# Results for crystals of space group P-31m: volume per atom and lattice parameter c

The table below lists the volume per atom and lattice parameter c of 10 crystals of space group P-31m, calculated with TM in VASP 6.6.1. The calculations do not produce the mean atomic mass, which is determined by the formula of each crystal.

```
crystal   mean atomic mass (u)  volume per atom (Å³)  c (Å)
CaZnTe2                   90.2                 27.61   7.01
SrBi2S6                   77.5                 27.57   6.50
CaZn5Te6                  94.4                 24.22   6.73
SrAs2S6                   47.8                 23.18   6.57
W2Ge                     146.8                 18.26   6.18
W2Si                     131.9                 17.46   5.46
SrPt2O6                   63.8                 14.14   5.30
SrPd2O6                   44.1                 13.88   5.40
Ta2C                     124.6                 13.69   4.91
W2C                      126.6                 12.42   4.75
```

The volume per atom ranges from 12.42 Å³ for W2C to 27.61 Å³ for CaZnTe2. Sorting the table by lattice parameter c shows the volume per atom generally increasing as well, with some exceptions. For CaZn5Te6 and SrBi2S6 the pattern is reversed: CaZn5Te6 has the larger lattice parameter c (6.73 Å vs 6.50 Å) but the smaller volume per atom (24.22 Å³ vs 27.57 Å³). Along W2C 12.42 Å³, W2Si 17.46 Å³, W2Ge 18.26 Å³, one element moves down its group and the volume per atom grows at each step.